## Films with (001) faces, with calculated band gap, electron affinity and ionisation energy

Each row holds one of 11 films with (001) faces. The columns give the band gap, electron affinity and ionisation energy, calculated with PBEsol in the unnamed plane-wave code.

| crystal | crystal structure | film | band gap (eV) | electron affinity (eV) | ionisation energy (eV) |
|---|---|---|---|---|---|
| Sr2NF(001) | Fd-3m | 7.9 Å | 0.915 | 1.6 | 2.52 |
| PbS(001) | rock salt | 14.8 Å | 0.660 | 3.6 | 4.29 |
| Sn2PbSe3(001) | – | 9 Å, Sn at the surface | 0.247 | 4.1 | 4.33 |
| HfVO4(001) | P2_1/c | 5.1 Å | 0.318 | 4.2 | 4.52 |
| PtSbAs(001) | P2_13 | 6.2 Å | 0.316 | 4.5 | 4.85 |
| CdO(001) | P4_2/mnm | 5.4 Å | 0.469 | 5.1 | 5.55 |
| YGaO3(001) | C2/m | 18.1 Å | 1.670 | 5.0 | 6.69 |
| TaGaO4(001) | P2/c | 7.4 Å | 2.893 | 3.9 | 6.81 |
| CuWO4(001) | P2/c | 5.0 Å | 0.231 | 6.9 | 7.16 |
| SiO2(001) | P4_12_12 | 5.3 Å | 3.378 | 4.3 | 7.69 |
| ZnSnO3(001) | C2/m | 17.6 Å | 1.361 | 6.4 | 7.72 |

CuWO4(001) has the largest electron affinity, with 6.9 eV. Sr2NF(001) has the smallest, with 1.6 eV. Crystals with a higher ionisation energy mostly have a larger electron affinity as well. This is a tendency, and exceptions occur.

TaGaO4(001) and PtSbAs(001) form an exception. The ionisation energy of TaGaO4(001) is 6.81 eV, against 4.85 eV for PtSbAs(001). The electron affinity of TaGaO4(001) is 3.9 eV, which is smaller than the 4.5 eV of PtSbAs(001). The mean electron affinity is 5.1 eV for the 7 crystals that contain oxygen. It is 3.5 eV for the remaining crystals.